This table reports calculated mean nearest-neighbour distance and work function for 16 films that contain nickel. All values come from PBEsol calculations performed in VASP 6.6.1.

| crystal | crystal structure | film | mean nearest-neighbour distance (Å) | work function (eV) |
|---|---|---|---|---|
| In3Ni2(0001) | – | 10 Å, In at the surface | 2.6221 | 4.150 |
| YNi2Si2(100) | I4/mmm | 3.9 Å | 2.3374 | 4.324 |
| Al3CoNi(010) | Imm2 | 3.6 Å | 2.3664 | 4.435 |
| Ni3Sn2Sb2(001) | C2/m | 10.2 Å | 2.5423 | 4.463 |
| CoNiSi(100) | Pnma | 4.9 Å | 2.2686 | 4.464 |
| InNiAuSn(11-20) | P3m1 | 6.2 Å | 2.5754 | 4.520 |
| MgNiTe4(001) | P2_1/c | 10.0 Å | 2.5953 | 4.566 |
| Ni3Cu2Ru(11-20) | – | 7 Å, Ru at the surface | 2.4416 | 4.592 |
| NiRu(11-20) | R-3m | 6.5 Å | 2.4543 | 4.718 |
| NiPtGe2(010) | Pmc2_1 | 6.0 Å | 2.3933 | 4.780 |
| AlGaNiPd(110) | P4mm | 6.2 Å | 2.4833 | 4.822 |
| AlFeCoNi(110) | – | 8 Å, Fe at the surface | 2.3973 | 4.947 |
| Ni2Pd(010) | Immm | 8.8 Å | 2.4716 | 5.049 |
| BeNi(110) | CsCl type | 5.5 Å | 2.2118 | 5.148 |
| Ni3Se2S(11-20) | – | 10 Å, S at the surface | 2.2814 | 5.223 |
| Ni2Pt(001) | P2/m | 6.3 Å | 2.4951 | 5.378 |

Taken across the table, work function and mean nearest-neighbour distance vary without any evident pattern between them. The mean nearest-neighbour distance ranges from 2.2118 Å for BeNi(110) to 2.6221 Å for In3Ni2(0001).